# Calculated mean nearest-neighbour distance, formation energy and density of crystals that contain tellurium

Please find below the mean nearest-neighbour distance, formation energy and density of 9 crystals that contain tellurium, which I calculated with r2SCAN+rVV10 in the unnamed code.

| crystal | structure | mean nearest-neighbour distance (Å) | formation energy (eV/atom) | density (g/cm³) |
|---|---|---|---|---|
| Sn2Te | Cmcm | 2.802 | −0.054 | 5.587 |
| Ga3InGeTe7 | P3m1 | 2.808 | −0.216 | 6.373 |
| BiAsTe2 | P3m1 | 2.943 | −0.083 | 7.332 |
| Ga3GeBiTe7 | P3m1 | 2.839 | −0.184 | 6.683 |
| Pb4Te2SeS | Pm | 2.953 | −0.549 | 7.783 |
| WMo3Te8 | P-6m2 | 2.721 | −0.250 | 8.040 |
| W4TeSe7 | Cm | 2.546 | −0.538 | 9.188 |
| HgZnTe2 | I-42d | 2.682 | −0.341 | 6.943 |
| Ga2Fe2Te5 | P-3m1 | 2.653 | −0.116 | 6.000 |

At −0.054 eV/atom, the formation energy of Sn2Te is the highest in the table. That of Pb4Te2SeS, at −0.549 eV/atom, is the lowest. There is a general tendency for the formation energy to be lower where the density is higher. For BiAsTe2 and Ga3InGeTe7 the tendency is reversed. The density is 7.332 g/cm³ for BiAsTe2 and 6.373 g/cm³ for Ga3InGeTe7, while the formation energy is −0.083 eV/atom and −0.216 eV/atom, so that the formation energy of BiAsTe2 is higher despite its higher density.